Data for crystals that contain tin: band gap and mean nearest-neighbour distance

This table contains calculated band gap and mean nearest-neighbour distance for 9 crystals that contain tin. Method: r2SCAN. Code: unnamed code.

```json
[
  {"crystal": "LiSnPb", "structure": "P6_3/mmc", "band gap (eV)": 0.000, "mean nearest-neighbour distance (Å)": 3.1180},
  {"crystal": "AgSn2", "structure": "fluorite", "band gap (eV)": 0.000, "mean nearest-neighbour distance (Å)": 2.9154},
  {"crystal": "SiSnPb8", "structure": "Cm", "band gap (eV)": 0.000, "mean nearest-neighbour distance (Å)": 2.8680},
  {"crystal": "Zn3Sn2As2O2", "structure": "I4/mmm", "band gap (eV)": 0.000, "mean nearest-neighbour distance (Å)": 2.3850},
  {"crystal": "Ge3SnSe8", "structure": "C2", "band gap (eV)": 1.927, "mean nearest-neighbour distance (Å)": 2.3822},
  {"crystal": "BaSr3Zr2Sn2O12", "structure": "I4mm", "band gap (eV)": 3.319, "mean nearest-neighbour distance (Å)": 2.2131},
  {"crystal": "Ba2TiSnO6", "structure": "Pmm2", "band gap (eV)": 2.705, "mean nearest-neighbour distance (Å)": 2.1354},
  {"crystal": "Zr2HfSnS2O6", "structure": "Fmm2", "band gap (eV)": 2.504, "mean nearest-neighbour distance (Å)": 2.0761},
  {"crystal": "MgZnGeSnO6", "structure": "R3", "band gap (eV)": 3.137, "mean nearest-neighbour distance (Å)": 1.9471}
]
```

A larger band gap mostly goes with a smaller mean nearest-neighbour distance in these crystals. A deviation: BaSr3Zr2Sn2O12 has band gap 3.319 eV and mean nearest-neighbour distance 2.2131 Å, while Zr2HfSnS2O6 has band gap 2.504 eV and mean nearest-neighbour distance 2.0761 Å. Although the band gap of BaSr3Zr2Sn2O12 is larger, its mean nearest-neighbour distance is larger. For the 5 members that contain oxygen, the mean band gap is 2.333 eV. For all other members it is 0.482 eV.